**Results for films that contain silver: surface energy, density of states near the Fermi level and work function**

The surface energy, density of states near the Fermi level and work function shown here for 6 films that contain silver come from LDA calculations run in the unnamed plane-wave code.

```
crystal       crystal structure    film  surface energy (J/m²)  DOS within 0.2 eV of the Fermi level (states/eV per atom)  work function (eV)
Ti2Ag(110)               I4/mmm  16.1 Å                   2.20                                                      1.201               4.120
TiAg(100)                P4/nmm   4.3 Å                   2.02                                                      1.347               4.199
Ti2InAg(110)               P4mm   7.0 Å                   1.51                                                      1.450               4.418
Cu2AgSn(010)             P2_1/m   4.3 Å                   1.08                                                      0.520               4.804
Al5Ag(001)                 P2/m  13.9 Å                   0.98                                                      0.428               4.201
LiAg2(001)                 P2/m  13.5 Å                   0.95                                                      0.310               3.591
```

Ti2InAg(110) comes out on top for density of states near the Fermi level with 1.450 states/eV per atom, while LiAg2(001) sits at the bottom with 0.310 states/eV per atom. Crystals with a higher density of states near the Fermi level tend to have a higher surface energy as well. Ti2InAg(110) doesn't follow this tendency: its density of states near the Fermi level is higher than that of Ti2Ag(110) (1.450 states/eV per atom against 1.201 states/eV per atom), yet its surface energy is lower (1.51 J/m² against 2.20 J/m²). For the 3 crystals that contain titanium, the mean density of states near the Fermi level comes to 1.333 states/eV per atom. The remaining crystals average 0.419 states/eV per atom.